Listed below are 6 point defects in crystals that contain oxygen and their maximum atomic spin moment and maximum gap near the Fermi level, each computed in CP2K with LDA. The crystal structures used here had previously been relaxed with PBE.

| crystal | crystal structure | defect | max. spin moment of an atom (μB) | max. gap near the Fermi level (eV) |
|---|---|---|---|---|
| ScGaO3 | R3c | Hg-doped, cell of 40 atoms | 0.1 | 2.40 |
| MgCO3 | R-3c | 12.5% B | 0.3 | 4.70 |
| MgZn2CdO4 | Pm | Ag-doped, cell of 32 atoms | 0.3 | 0.23 |
| ZrO2 | P2_1/c | 12.5% N | 0.7 | 2.53 |
| LaAgO2 | R-3m | O interstitial, cell of 29 atoms | 0.8 | 1.62 |
| SiO2 | C2 | P-doped, cell of 24 atoms | 0.9 | 3.82 |

Of the crystals listed, MgCO3 with 12.5% B has the largest maximum gap near the Fermi level, 4.70 eV, and Ag-doped MgZn2CdO4 has the smallest maximum gap near the Fermi level, 0.23 eV. No tendency linking the maximum gap near the Fermi level to the maximum atomic spin moment could be identified from these data.